The table below lists the density of states near the Fermi level and volume per atom of 11 crystals of three elements, calculated with AM05 in VASP 6.6.1.

```
crystal,structure,DOS within 0.2 eV of the Fermi level (states/eV per atom),volume per atom (Å³)
AgPbAs,P4_2/mmc,0.254,27.7
TiCr3N4,Pm-3m,0.818,8.7
NiRuSi4,P4/mmm,0.344,13.8
LaGaGe,I4_1md,0.331,22.5
Ga3AsN2,I-4m2,0.089,14.5
Al3Co2Ru,P4/mmm,0.437,11.9
Ti2NbN3,P-3m1,0.459,9.8
Al6CoNi3,P3m1,0.380,13.4
Mg3Cu3As4,P-43m,0.479,19.6
Ga3In2Sb5,R3m,0.037,31.2
CaZn2Ga2,P4/nmm,0.321,18.5
```

The density of states near the Fermi level and the volume per atom largely move against each other, and a smaller volume per atom is found mostly among the crystals whose density of states near the Fermi level is higher. Not every pair follows it, however. For LaGaGe the density of states near the Fermi level is 0.331 states/eV per atom and for Ga3AsN2 it is 0.089 states/eV per atom, so LaGaGe has the higher density of states near the Fermi level, but its volume per atom of 22.5 Å³ is larger than the 14.5 Å³ found for Ga3AsN2. Averaged over the 4 crystals that contain gallium, the density of states near the Fermi level is 0.195 states/eV per atom, against 0.453 states/eV per atom for the rest.